The following values of outward shift of the neighbours and defect formation energy were obtained from MACE-MPA-0 calculations in MACE 0.3.16 for 14 point defects in crystals that contain germanium.

```
crystal	crystal structure	defect	mean outward shift of neighbours (Å)	defect formation energy (eV)
Ti4Co7Ge6	Im-3m	Ge-on-Co antisite (4-fold site), cell of 34 atoms	0.195	1.294
Si2GeC	P3m1	Si vacancy (site 1 of 4), cell of 31 atoms	0.122	0.062
Mg2GeO4	spinel	Mg vacancy, cell of 27 atoms	0.101	7.887
WMoSi2Ge2	Amm2	Ge-on-Si antisite (next to 3 Ge, 3 Mo, 2 Si and 2 W), cell of 36 atoms	0.024	0.555
WSiGe	I4mm	Ge-on-Si antisite, cell of 27 atoms	0.019	0.594
SiGe	Pmma	Si-on-Ge antisite, cell of 32 atoms	-0.040	0.028
Si2GeN4	Pm	N vacancy (site 3 of 8), cell of 27 atoms	-0.057	4.735
GeBi2Te4	–	Ge-on-Te antisite (next to 6 Bi), sheet, cell of 28 atoms	-0.136	1.626
Si4Ge3Sn	Pmm2	Ge-on-Sn antisite, cell of 32 atoms	-0.138	-0.267
Si3Ge4Sn	P3m1	Ge vacancy (site 4 of 4), cell of 31 atoms	-0.204	2.628
SiGe3	Cm	Si vacancy (site 1 of 3), cell of 35 atoms	-0.249	2.070
Si4Ge	Cm	Si vacancy (site 7 of 8), cell of 29 atoms	-0.257	2.620
SiGe3Sn2	P3m1	Si vacancy (next to 4 Sn), cell of 35 atoms	-0.359	0.962
Si8Ge3Sn	Cm	Si vacancy (site 5 of 8), cell of 23 atoms	-0.570	1.372
```

In this set of crystals, the outward shift of the neighbours does not follow the defect formation energy in any recognizable way. Averaged over the 4 crystals that contain tin, the outward shift of the neighbours is -0.318 Å. For the remaining crystals the mean is -0.028 Å. Of all crystals listed, the Ge-on-Co antisite in Ti4Co7Ge6 has the largest outward shift of the neighbours (0.195 Å), while the Si vacancy in Si8Ge3Sn has the smallest (-0.570 Å).

The defect energies are for neutral defects, with atoms exchanged with the pure elements.